## Values of ionisation energy and electron affinity across films that contain phosphorus

Calculations with WC in PySCF 2.15.1 give the ionisation energy and electron affinity of 6 films that contain phosphorus, collected in the table. The structures used here were obtained from an earlier relaxation with PBEsol.

```
crystal          crystal structure                    film  ionisation energy (eV)  electron affinity (eV)
Rh4As3PTe4(001)                  –  12 Å, P at the surface                   4.871                    4.79
Nb2AsP(010)                   Imm2                   3.4 Å                   4.997                    4.93
Al2SbP(11-20)                  R3m                   8.2 Å                   5.240                    4.40
AlInAsP(11-20)                P3m1                   8.2 Å                   5.437                    3.81
Al2AsP(100)                 Pmn2_1                   3.9 Å                   5.834                    3.78
AlP(11-20)                wurtzite                   9.7 Å                   5.860                    4.03
```

A larger electron affinity mostly goes with a lower ionisation energy. Nb2AsP(010) departs from this trend: its electron affinity of 4.93 eV exceeds the 4.79 eV of Rh4As3PTe4(001), yet its ionisation energy of 4.997 eV is higher than the 4.871 eV of Rh4As3PTe4(001). At the extremes of electron affinity lie Nb2AsP(010), with 4.93 eV, and Al2AsP(100), with 3.78 eV.